Crystals of two elements: calculated Fermi velocity and density of states near the Fermi level

In the table below are the Fermi velocity and density of states near the Fermi level of 13 crystals of two elements. These values were not taken from elsewhere but calculated by us with revPBE in GPAW 26.7.0. Before these calculations, the crystal structures had been relaxed with PBE. No calculation stands behind the mean atomic mass, which we obtained from the formula of each crystal.

| crystal | structure | mean Fermi velocity (×10⁵ m/s) | DOS within 0.2 eV of the Fermi level (states/eV per atom) | mean atomic mass (u) |
|---|---|---|---|---|
| Ta2Cu | P4/mmm | 4.4 | 0.63 | 141.8 |
| NbCu | R-3m | 5.2 | 0.90 | 78.2 |
| NbCr | R-3m | 4.3 | 1.13 | 72.5 |
| SnP | rock salt | 13.5 | 0.33 | 74.8 |
| NbC | zinc blende | 5.3 | 0.50 | 52.5 |
| TiN | rock salt | 7.0 | 0.43 | 30.9 |
| Nb2Cu | P4/mmm | 4.4 | 0.72 | 83.1 |
| FeO | rock salt | 3.1 | 0.68 | 35.9 |
| YAu | CsCl type | 6.1 | 0.60 | 142.9 |
| Fe3Pt | Cu3Au type | 3.1 | 1.13 | 90.7 |
| TiH | P4_2/mmc | 2.5 | 0.57 | 24.4 |
| SnH | P4_2/mmc | 10.4 | 0.32 | 59.9 |
| Cu3Pt | P2/m | 6.3 | 0.39 | 96.4 |

As the Fermi velocity becomes higher, the density of states near the Fermi level generally becomes lower, though a few crystals may depart from this pattern. The comparison between NbCu and TiH runs the other way. Although the Fermi velocity of NbCu is higher, at 5.2 ×10⁵ m/s against 2.5 ×10⁵ m/s, its density of states near the Fermi level is higher, at 0.90 states/eV per atom against 0.57 states/eV per atom. NbCu and NbC have almost the same Fermi velocity (5.2 ×10⁵ m/s and 5.3 ×10⁵ m/s), yet their density of states near the Fermi level differs clearly, at 0.90 states/eV per atom and 0.50 states/eV per atom. For the rest of the table the mean density of states near the Fermi level is 0.56 states/eV per atom, whereas for the 4 crystals that contain niobium it is 0.81 states/eV per atom.